The values of maximum zone-centre phonon frequency without LO shift, bulk modulus and Debye temperature in the table come from SevenNet-0 calculations in SevenNet on 13 crystals of two elements.

| crystal | structure | max. phonon at Γ, no LO shift (cm⁻¹) | bulk modulus (GPa) | elastic Debye temperature (K) |
|---|---|---|---|---|
| Al2Co | P-3m1 | 352.01 | 173.17 | 359 |
| Nb2S5 | I4/mmm | 489.09 | 67.63 | 300 |
| MgAg | R-3m | 249.58 | 54.13 | 216 |
| Ni3Ir | Pmm2 | 264.02 | 244.88 | 344 |
| KPb2 | cubic Laves | 77.86 | 21.32 | 113 |
| Si7Ge3 | Cm | 399.79 | 77.99 | 409 |
| WB3 | R-3m | 888.14 | 287.03 | 553 |
| TaAl | P4/mmm | 331.27 | 184.30 | 243 |
| Si5C7 | Cm | 1016.30 | 174.91 | 861 |
| CrAu3 | Cu3Au type | 103.76 | 120.33 | 66 |
| ZrV2 | cubic Laves | 148.93 | 138.05 | 80 |
| NiB | CsCl type | 301.77 | 276.88 | 398 |
| Ni5Cu3 | R-3m | 292.69 | 182.65 | 395 |

- Si5C7 shows the highest maximum zone-centre phonon frequency without LO shift in the table (1016.30 cm⁻¹), while KPb2 shows the lowest (77.86 cm⁻¹).
- A higher Debye temperature tends to go with a higher maximum zone-centre phonon frequency without LO shift in this set.
- NiB and Nb2S5 run against this tendency: NiB has the higher Debye temperature of the two (398 K against 300 K), yet its maximum zone-centre phonon frequency without LO shift, 301.77 cm⁻¹, is lower than that of Nb2S5, 489.09 cm⁻¹.
- Ni3Ir and TaAl likewise break the pattern. Ni3Ir shows the higher Debye temperature, 344 K compared with 243 K, but its maximum zone-centre phonon frequency without LO shift is lower, at 264.02 cm⁻¹ compared with 331.27 cm⁻¹ for TaAl.